Crystals of space group C2/m that contain carbon: volume per atom, band gap and density

Below are 6 crystals of space group C2/m that contain carbon with their volume per atom, band gap and density. All values come from PBEsol calculations run in the unnamed code.

\begin{tabular}{lrrr}
\hline
crystal & volume per atom (Å³) & band gap (eV) & density (g/cm³) \\
\hline
Na2CO3 & 11.43 & 4.0 & 2.57 \\
HgC2S2N2 & 20.54 & 2.2 & 3.66 \\
CaC2 & 15.64 & 2.1 & 2.27 \\
Mg2C3 & 10.79 & 1.7 & 2.61 \\
SiC & 9.82 & 0.0 & 3.39 \\
C & 9.50 & 0.0 & 2.10 \\
\hline
\end{tabular}

The volume per atom and the band gap tend to rise together: where the volume per atom is larger, the band gap is usually larger. The tendency does not hold for HgC2S2N2 and Na2CO3. With a volume per atom of 20.54 Å³ against 11.43 Å³, HgC2S2N2 still has a band gap of 2.2 eV, which is smaller than the 4.0 eV of Na2CO3.